**Nitrogen vacancies: calculated maximum shift of a host atom and maximum gap near the Fermi level**

Listed below are 20 nitrogen vacancies with their maximum shift of a host atom and maximum gap near the Fermi level, all calculated with LDA in VASP.

```
crystal,crystal structure,defect,max. shift of a host atom (Å),max. gap near the Fermi level (eV)
ScAl5N6,R3,"N vacancy (site 1 of 4), cell of 23 atoms",0.09,2.745
Be2SiSnN4,I-4,"N vacancy, cell of 31 atoms",0.40,2.435
Al2InN3,Cm,"N vacancy (site 3 of 6), cell of 35 atoms",0.23,2.210
Mg2SiGeN4,Pc,"N vacancy (site 4 of 4), cell of 31 atoms",0.13,1.991
Si3N4,I-43d,"N vacancy, cell of 27 atoms",0.08,1.947
Al2Ga3InN6,Cm,"N vacancy (site 5 of 6), cell of 35 atoms",0.38,1.893
Si3Ge3N8,P-6,"N vacancy (next to 3 Ge), cell of 27 atoms",0.12,1.592
Si5GeN8,Pm,"N vacancy (site 8 of 8), cell of 27 atoms",0.19,1.506
Ge3N4,P6_3/m,"N vacancy (site 2 of 2), cell of 27 atoms",0.11,1.501
MgGeN2,Pna2_1,"N vacancy (site 1 of 2), cell of 31 atoms",0.11,1.486
AlGa2In3N6,P31m,"N vacancy (next to 1 Ga and 3 In), cell of 35 atoms",0.18,1.477
SiGeN2O,Cm,"N vacancy (next to 2 Ge and 1 Si), cell of 29 atoms",0.26,1.433
Si9Ge3N16,P1,"N vacancy (site 6 of 16), cell of 27 atoms",0.38,1.221
Ga7InN8,P3m1,"N vacancy (site 7 of 8), cell of 47 atoms",0.10,0.947
InN,wurtzite,"N vacancy, cell of 35 atoms",0.08,0.890
AlGaB2N4,P3m1,"N vacancy (next to 4 B), cell of 31 atoms",0.27,0.778
B2PN,R3m,"N vacancy, cell of 27 atoms",1.67,0.560
YAl2In2N5,R3m,"N vacancy (next to 6 In), cell of 39 atoms",0.03,0.367
YSc2AlN4,P2/m,"N vacancy (next to 1 Al, 3 Sc and 2 Y), cell of 31 atoms",0.15,0.367
Sc2AlN3,C2/m,"N vacancy (next to 6 Sc), cell of 35 atoms",0.06,0.221
```

No clear relation between maximum gap near the Fermi level and maximum shift of a host atom appears in this table. Values of maximum gap near the Fermi level range from 0.221 eV for the N vacancy in Sc2AlN3 up to 2.745 eV for the N vacancy in ScAl5N6.